# Band gap, effective hole mass and effective electron mass for crystals of space group P4mm

The table below gives calculated band gap, effective hole mass and effective electron mass for 6 crystals of space group P4mm, obtained with r2SCAN as implemented in GPAW 26.7.0. Before these calculations, all geometries had been optimised using rev-vdW-DF2.

\begin{tabular}{lrrr}
\hline
crystal & band gap (eV) & hole mass (mₑ) & electron mass (mₑ) \\
\hline
LiSbO2 & 1.61 & 1.00 & 0.586 \\
LiPO2 & 0.92 & 0.92 & 0.556 \\
LiBiO2 & 1.77 & 0.85 & 0.496 \\
LiAsO2 & 1.49 & 1.26 & 0.465 \\
Pb4TeSe3 & 0.46 & 0.17 & 0.203 \\
Ge4TeSe3 & 0.40 & 0.09 & 0.182 \\
\hline
\end{tabular}

At 0.586 mₑ, the effective electron mass of LiSbO2 is the largest in the table, whereas that of Ge4TeSe3, at 0.182 mₑ, is the smallest. There is a broad tendency for a larger effective electron mass to go with a larger band gap. One counter-example is LiSbO2, whose effective electron mass of 0.586 mₑ is larger than the 0.496 mₑ of LiBiO2. Even so, its band gap is smaller, at 1.61 eV compared with 1.77 eV. Along LiPO2 0.556 mₑ, LiAsO2 0.465 mₑ, LiSbO2 0.586 mₑ, LiBiO2 0.496 mₑ, where one element is swapped for its heavier group neighbour at each step, the effective electron mass does not follow a single direction.